A table of defect formation energy, maximum gap near the Fermi level and maximum shift of a host atom for magnesium interstitials

Take 9 magnesium interstitials. Their defect formation energy, maximum gap near the Fermi level and maximum shift of a host atom were worked out with r2SCAN in the unnamed plane-wave code, and that is what the table shows.

```
crystal     crystal structure                             defect  defect formation energy (eV)  max. gap near the Fermi level (eV)  max. shift of a host atom (Å)
MgS                    P6_3mc  Mg interstitial, cell of 65 atoms                           7.1                               2.844                           0.26
Mg2SiSnN4                  Pc  Mg interstitial, cell of 33 atoms                           3.5                               1.428                           1.78
MgMnCr4Se8              F-43m  Mg interstitial, cell of 29 atoms                           0.2                               0.221                           1.89
Mg2Zn3O5                  R3m  Mg interstitial, cell of 31 atoms                           0.8                               0.889                           0.82
MgPbTeSe                  R3m  Mg interstitial, cell of 29 atoms                           1.7                               0.698                           0.52
Ba2MgP2                  Ibam  Mg interstitial, cell of 31 atoms                           1.9                               1.222                           0.50
MgHgS2                  P-4m2  Mg interstitial, cell of 33 atoms                           0.3                               1.002                           0.67
MgO                  wurtzite  Mg interstitial, cell of 37 atoms                          11.4                               3.855                           0.82
MgZnSe2                  R-3m  Mg interstitial, cell of 29 atoms                           0.0                               0.845                           2.87
```

If you run down the column, the Mg interstitial in MgO has the largest maximum gap near the Fermi level at 3.855 eV, and the Mg interstitial in MgMnCr4Se8 has the smallest at 0.221 eV. Looking across the table, a higher defect formation energy tends to come with a larger maximum gap near the Fermi level. The tendency does not hold for every pair. The Mg interstitial in MgPbTeSe has the higher defect formation energy (1.7 eV against 0.3 eV for the Mg interstitial in MgHgS2), yet its maximum gap near the Fermi level of 0.698 eV is smaller than that of the Mg interstitial in MgHgS2, at 1.002 eV.